# Crystals of space group Cm: calculated minimum direct gap, effective electron mass and formation energy

The minimum direct gap, effective electron mass and formation energy of 6 crystals of space group Cm were obtained from PBEsol calculations performed with VASP 6.6.1 and are collected in the table.

```
crystal	minimum direct gap (eV)	electron mass (mₑ)	formation energy (eV/atom)
Ca5CdO6	2.411	0.41	-2.666
Cs2RbKS6	1.465	0.68	-0.856
MgPb3Se2S2	1.024	0.22	-0.716
Li2HgSnSe3S	0.884	0.14	-0.686
Cd5HgSeS5	0.614	0.08	-0.535
Al4Ga2Sb3As3	0.332	0.07	-0.226
```

Among the crystals listed, the formation energy is highest for Al4Ga2Sb3As3, at -0.226 eV/atom, and lowest for Ca5CdO6, at -2.666 eV/atom. Without exception, the sequence of the crystals by the minimum direct gap is the inverse of their sequence by the formation energy.